**Crystals that contain selenium and their formation energy, Debye temperature and shear modulus**

The following table contains calculated values: the formation energy, Debye temperature and shear modulus of 13 crystals that contain selenium, obtained with r2SCAN in VASP.

| crystal | structure | formation energy (eV/atom) | elastic Debye temperature (K) | shear modulus (GPa) |
|---|---|---|---|---|
| Al4Cu2AsPSe4 | C222 | −0.7260 | 347.95 | 35.8 |
| HfSe | NiAs type | −1.2053 | 346.29 | 88.1 |
| Ga2SiSe | I-42d | −0.3084 | 341.21 | 38.2 |
| Sc2Se3 | Immm | −1.9528 | 318.79 | 34.9 |
| TaSe4 | P4/mcc | −0.5502 | 271.00 | 39.4 |
| CdSe | rock salt | −0.6453 | 255.00 | 32.8 |
| Ga4Te2SeS3 | Cm | −0.6808 | 241.17 | 21.1 |
| In2CuAsSe2 | I-4m2 | −0.4952 | 235.37 | 24.5 |
| Ba2AlOsSe6 | Fm-3m | −0.9425 | 220.38 | 23.8 |
| Cd4SeS3 | P3m1 | −0.7813 | 205.05 | 16.3 |
| Cd3SeS2 | Imm2 | −0.7779 | 202.98 | 16.3 |
| GaAgHg2Se3S | Cm | −0.3923 | 173.12 | 15.8 |
| HgSe | rock salt | −0.1021 | 160.72 | 18.5 |

- Al4Cu2AsPSe4 shows the highest Debye temperature in the table (347.95 K), while the lowest belongs to HgSe (160.72 K).
- On the whole, the crystals with the higher Debye temperature are also those with the higher shear modulus.
- An exception is Al4Cu2AsPSe4. Its Debye temperature of 347.95 K exceeds the 271.00 K of TaSe4, but its shear modulus, 35.8 GPa, is lower than that of TaSe4, 39.4 GPa.
- The 4 crystals that contain sulfur have a mean Debye temperature of 205.58 K, while the others have one of 277.41 K.
- With Debye temperature values of 346.29 K and 341.21 K, HfSe and Ga2SiSe are close in this respect. Their shear moduli, 88.1 GPa and 38.2 GPa, are not.